### Minimum direct gaps of crystals that contain indium, calculated values

The table lists the minimum direct gaps of 10 crystals that contain indium, calculated with revTPSS in VASP. The geometries were not optimised in these runs but taken from relaxations performed with PBEsol. Mean atomic mass is included as a quantity fixed by the formula, independent of the calculations.

```
crystal	structure	minimum direct gap (eV)	mean atomic mass (u)
Sc3InO6	R3	4.104	34.6
AlInBN3	P2_1	2.516	32.4
YSc2In3N6	C2/m	2.105	50.6
AlGa2InS6	R3	1.540	47.4
Sc3AlIn2N6	Cm	1.524	39.6
AlGaIn2P4	Pm	1.312	56.3
InP	wurtzite	0.873	72.9
AlIn2Sb3	Imm2	0.471	103.7
Ga2InB2P5	I-4m2	0.462	43.1
Ga2InAs3	Cmc2_1	0.387	79.8
```

Crystals with a higher mean atomic mass tend to have a smaller minimum direct gap. The tendency does not hold for AlGaIn2P4 and Ga2InB2P5. Although AlGaIn2P4 has a higher mean atomic mass (56.3 u, against 43.1 u for Ga2InB2P5), its minimum direct gap of 1.312 eV is larger than the 0.462 eV of Ga2InB2P5. The minimum direct gap ranges from 0.387 eV for Ga2InAs3 to 4.104 eV for Sc3InO6. The 3 crystals that contain scandium have a mean minimum direct gap of 2.578 eV, compared with 1.080 eV for the rest.